The volume per atom, elastic constant C13 and elastic constant C12 shown here for 9 crystals that contain aluminium were not measured but calculated, with PET-OMAD-S as implemented in UPET 0.3.1.

| crystal | structure | volume per atom (Å³) | C13 (GPa) | C12 (GPa) |
|---|---|---|---|---|
| Zr4Al2CN | P-3m1 | 16.48 | 71.9 | 71.5 |
| Al2CuAu | P-3m1 | 16.51 | 79.2 | 110.9 |
| NbAl | I4_1/amd | 16.54 | 71.2 | 145.9 |
| Hf3Nb2Al3 | P6_3/mcm | 18.46 | 77.0 | 103.0 |
| Sc6AlB2Sb | P4/mmm | 19.32 | 26.5 | 26.9 |
| AlIn4P5 | R3m | 24.36 | 39.9 | 46.4 |
| AlIn2AsP2 | P3m1 | 24.54 | 37.2 | 44.8 |
| Al2Ga2InSb5 | R3m | 29.94 | 25.5 | 30.6 |
| AlHgBiTe4 | I-4 | 33.89 | 18.6 | 30.8 |

A tendency was apparent for the elastic constant C13 to be lower in crystals whose volume per atom was larger. This did not hold for Al2CuAu and Zr4Al2CN. The volume per atom of Al2CuAu, 16.51 Å³, exceeded that of Zr4Al2CN, 16.48 Å³, but the elastic constant C13 of Al2CuAu was higher, at 79.2 GPa against 71.9 GPa.